Computed band gaps for crystals that contain antimony

Listed below are 6 crystals that contain antimony together with their band gaps. These values were obtained from calculations with rVV10 performed in VASP. The crystal structures had been relaxed beforehand with rev-vdW-DF2. Unlike the other columns, the mean atomic mass was derived from the formula of each crystal rather than calculated.

| crystal | structure | band gap (eV) | mean atomic mass (u) |
|---|---|---|---|
| Ge2Sb2Te5 | P-3m1 | 0.250 | 114.09 |
| GeSb2Te3Se | R3m | 0.000 | 111.13 |
| GaGe2SbTe5 | P3m1 | 0.000 | 108.30 |
| GeSb2Te2Se2 | R3m | 0.243 | 104.18 |
| GaGe2SbS5 | P3m1 | 0.273 | 55.23 |
| AlBSbN | P3m1 | 0.000 | 43.39 |

Ordering the crystals by band gap did not bring their mean atomic mass into any evident pattern.